Table 1 lists the band gap, density and mean nearest-neighbour distance of 9 crystals of space group P6_3/mmc that contain copper. I calculated all values with AM05 in SIESTA.

| crystal | band gap (eV) | density (g/cm³) | mean nearest-neighbour distance (Å) |
|---|---|---|---|
| InCuO2 | 0.271 | 6.275 | 1.925 |
| GaCuO2 | 0.909 | 6.201 | 1.888 |
| CaCuSb | 0.000 | 5.471 | 2.794 |
| YCuO2 | 2.717 | 5.024 | 1.933 |
| Cu | 0.000 | 9.455 | 2.507 |
| InCu2 | 0.000 | 9.108 | 2.571 |
| CuScO2 | 2.452 | 4.611 | 1.900 |
| CaCuP | 0.000 | 4.121 | 2.551 |
| AlCuO2 | 1.961 | 5.084 | 1.873 |

On the whole, the mean nearest-neighbour distance falls as the band gap rises: where the band gap is larger, the mean nearest-neighbour distance is mostly smaller. An exception is YCuO2: its band gap of 2.717 eV is larger than that of GaCuO2 (0.909 eV), but its mean nearest-neighbour distance is larger, 1.933 Å compared with 1.888 Å. In the series AlCuO2 1.961 eV, GaCuO2 0.909 eV, InCuO2 0.271 eV, where only one element changes down a group, the band gap falls at every step.